**A table of mean nearest-neighbour distance, surface energy and work function for films with (11-20) faces that contain lead**

For 10 films with (11-20) faces that contain lead, the table gives the mean nearest-neighbour distance, surface energy and work function. These are calculated values, obtained with PBE in Quantum ESPRESSO.

| crystal | crystal structure | film | mean nearest-neighbour distance (Å) | surface energy (J/m²) | work function (eV) |
|---|---|---|---|---|---|
| SiPb(11-20) | wurtzite | 6.6 Å | 2.73 | 0.6 | 4.81 |
| SiGe2Pb(11-20) | R3m | 8.5 Å | 2.51 | 0.6 | 4.54 |
| SiPbC2(11-20) | R3m | 8.5 Å | 1.96 | 1.1 | 4.45 |
| Pb2TeS(11-20) | R-3m | 6.7 Å | 2.96 | 0.5 | 4.41 |
| Pb5TeS4(11-20) | R-3m | 6.5 Å | 2.77 | 0.5 | 4.28 |
| MnCoPb(11-20) | P6_3/mmc | 9.0 Å | 2.57 | 0.4 | 4.20 |
| SiGe2Pb3(11-20) | P3m1 | 6.8 Å | 2.71 | 0.4 | 4.17 |
| MgPb3(11-20) | P-6m2 | 3.5 Å | 3.19 | 0.4 | 3.89 |
| WPb2(11-20) | P6_222 | 10.2 Å | 2.77 | -0.4 | 3.83 |
| GePb2C(11-20) | R3m | 8.2 Å | 2.26 | -0.1 | 3.80 |

- In this table, SiPb(11-20) has the largest work function, at 4.81 eV, and GePb2C(11-20) the smallest, at 3.80 eV.
- As a rule, the surface energy is higher where the work function is larger, with some exceptions.
- Compare SiPb(11-20) and SiPbC2(11-20). The work function is larger for SiPb(11-20) (4.81 eV against 4.45 eV), but the surface energy of SiPb(11-20) is lower (0.6 J/m² against 1.1 J/m²), contrary to the trend.
- The 4 crystals that contain silicon have a mean work function of 4.49 eV, and the others one of 4.07 eV.